For 8 single layers I calculated the band gap, ionisation energy and electron affinity with HSEsol, using VASP 6.6.1. The results are in the table. Structure relaxation was done earlier, with PBE.

| crystal | band gap (eV) | ionisation energy (eV) | electron affinity (eV) |
|---|---|---|---|
| BSb | 0.617 | 4.8 | 4.2 |
| Ge2BrN | 1.500 | 5.7 | 4.2 |
| HfSn2S6 | 1.846 | 7.3 | 5.5 |
| FePTe3 | 1.126 | 5.8 | 4.7 |
| InCuTe2 | 1.527 | 5.4 | 3.8 |
| BP | 1.356 | 5.4 | 4.1 |
| BAs | 1.185 | 5.3 | 4.1 |
| TiSnF8 | 6.040 | 12.5 | 6.4 |

As a rule in this table, a larger electron affinity goes together with a higher ionisation energy. An exception is BSb: its electron affinity is larger than that of InCuTe2 (4.2 eV against 3.8 eV), yet its ionisation energy is lower (4.8 eV against 5.4 eV). Of all entries, TiSnF8 comes out with the largest electron affinity (6.4 eV). The smallest electron affinity is that of InCuTe2, at 3.8 eV.